## Densities of states near the Fermi level: results for crystals of space group C2/m

We ran r2SCAN calculations in VASP for 11 crystals of space group C2/m. The table shows the resulting densities of states near the Fermi level. Before the calculations, the structures were relaxed with LDA. Unlike the other columns, the mean atomic mass follows directly from the formula.

| crystal | DOS within 0.2 eV of the Fermi level (states/eV per atom) | mean atomic mass (u) |
|---|---|---|
| Ti2FeS4 | 0.482 | 39.97 |
| FeCoNi | 0.726 | 57.82 |
| WMoSi4 | 0.070 | 65.36 |
| RuWSi4 | 0.305 | 66.21 |
| RbLuCd6 | 0.444 | 116.86 |
| AuSe | 0.202 | 137.97 |
| Zr5Te2Se2 | 0.542 | 96.58 |
| Nb2W3Mo2 | 0.424 | 132.75 |
| RbYAl8 | 0.220 | 39.02 |
| CsYAl8 | 0.212 | 43.77 |
| KYAl8 | 0.240 | 34.39 |

We see no clear link between the density of states near the Fermi level and the mean atomic mass here. Across the table, the density of states near the Fermi level ranges from 0.070 states/eV per atom for WMoSi4 to 0.726 states/eV per atom for FeCoNi.